### Current results on maximum atomic spin moment and degree of spin polarisation near the Fermi level for crystals of four elements

I have now computed maximum atomic spin moment and degree of spin polarisation near the Fermi level for 6 crystals of four elements with WC, running SIESTA 5.4.2, and the results are collected in the following table. All structures were relaxed beforehand with PBEsol, and I kept them fixed for the calculations reported here. The mean atomic mass in the table is not a calculated result. It follows directly from the formula of each crystal.

<table>
<tr><th>crystal</th><th>structure</th><th>mean atomic mass (u)</th><th>max. spin moment of an atom (μB)</th><th>degree of spin polarisation (%)</th></tr>
<tr><td>La2MnCoPb2</td><td>P-4m2</td><td>134.3</td><td>3.527</td><td>9</td></tr>
<tr><td>Y2MnCoPb2</td><td>P-4m2</td><td>117.7</td><td>3.393</td><td>28</td></tr>
<tr><td>FeMoSbP</td><td>P3m1</td><td>76.1</td><td>1.134</td><td>51</td></tr>
<tr><td>FeMoBiP</td><td>P3m1</td><td>97.9</td><td>1.391</td><td>56</td></tr>
<tr><td>Ca2TiMnO6</td><td>P4/mmm</td><td>27.9</td><td>2.576</td><td>98</td></tr>
<tr><td>Ca2TiCrO6</td><td>P4/mmm</td><td>27.6</td><td>1.763</td><td>99</td></tr>
</table>

Broadly, a crystal with a higher degree of spin polarisation near the Fermi level has a lower mean atomic mass in these results. The trend fails for FeMoBiP and FeMoSbP. FeMoBiP leads in degree of spin polarisation near the Fermi level, 56 % to 51 %, and yet its mean atomic mass of 97.9 u is higher than the 76.1 u of FeMoSbP. The degree of spin polarisation near the Fermi level ranges from 9 % for La2MnCoPb2 to 99 % for Ca2TiCrO6.